### Values of effective electron mass and density for crystals that contain nitrogen

Calculated effective electron mass and density are given here for 7 crystals that contain nitrogen. The method is r2SCAN+rVV10, and the program is VASP 6.6.1.

| crystal | electron mass (mₑ) | density (g/cm³) |
|---|---|---|
| Y6ScInN8 (P2/m) | 0.271 | 6.00 |
| ZrTiI2N2 (Pmm2) | 0.428 | 5.15 |
| LuYGaN3 (Imm2) | 0.356 | 8.31 |
| Sc2AlN3 (Immm) | 0.337 | 4.22 |
| Ga5BN6 (P-62m) | 0.268 | 4.95 |
| Mg4HfN4 (P-43m) | 0.437 | 4.76 |
| ScAlN2 (R-3m) | 0.382 | 4.23 |

The effective electron mass is largest for Mg4HfN4 (0.437 mₑ). It is smallest for Ga5BN6 (0.268 mₑ). No clear link between the effective electron mass and the density appears in these data.